Below are 10 crystals of two elements. Their band gaps come from PBEsol+U calculations carried out in VASP 6.6.1. All structures were taken after a relaxation with r2SCAN. The mean atomic mass needs no calculation beyond the formula itself.

| crystal | structure | band gap (eV) | mean atomic mass (u) |
|---|---|---|---|
| Ga2O3 | R-3c | 2.7 | 37 |
| CrF2 | P2_1/c | 2.5 | 30 |
| BeTe | zinc blende | 1.9 | 68 |
| NiO | P4_2/mmc | 1.6 | 37 |
| ZnTe | zinc blende | 1.3 | 96 |
| CuO | P4_2/mmc | 0.0 | 40 |
| CdO | R3m | 0.0 | 64 |
| HgO | R3m | 0.0 | 108 |
| VO2 | P4_2/mnm | 0.0 | 28 |
| V2O3 | R-3c | 0.0 | 30 |

A mean band gap of 0.6 eV holds for the 7 crystals that contain oxygen, against 1.9 eV for the rest. The band gap and the mean atomic mass vary here without a clear connection.